For each of 10 crystals of four elements, the table gives minimum optical phonon frequency, elastic constant C44, transverse speed of sound and formation energy. Values are results of PBEsol calculations carried out with GPAW.

```
crystal      structure  min. optical phonon at Γ (cm⁻¹)  C44 (GPa)  transverse speed of sound (km/s)  formation energy (eV/atom)
VWSi3Ge           P4mm                              151      198.2                              4.48                       -0.38
CoWSi2Ge2       P4/mmm                               95       81.6                              3.34                       -0.13
Ga2CdSiAs4       I-42m                               57       48.8                              2.69                       -0.20
MgPbTeSe           R3m                               64       33.5                              1.97                       -0.71
BeAg2SnS4        I-42m                               51       28.4                              2.15                       -0.43
GaAuHg2Te4         I-4                               22       24.0                              1.47                       -0.18
Zn3Cd3Se2S4       P3m1                               28       18.6                              2.12                       -0.67
LiZnPSe4           I-4                               47       16.6                              1.67                       -0.48
Rb2GaInSe4       I-42m                               60       10.4                              1.64                       -0.90
K4ZnAsP            R3m                               44        4.8                              1.94                       -0.40
```

A higher transverse speed of sound mostly goes with a higher elastic constant C44 in this set. A counterexample is K4ZnAsP against GaAuHg2Te4: its transverse speed of sound is higher (1.94 km/s against 1.47 km/s), but its elastic constant C44 of 4.8 GPa is lower than the 24.0 GPa of GaAuHg2Te4. For the 3 crystals in the table that contain silicon, the transverse speed of sound averages 3.50 km/s. The remaining crystals average 1.85 km/s.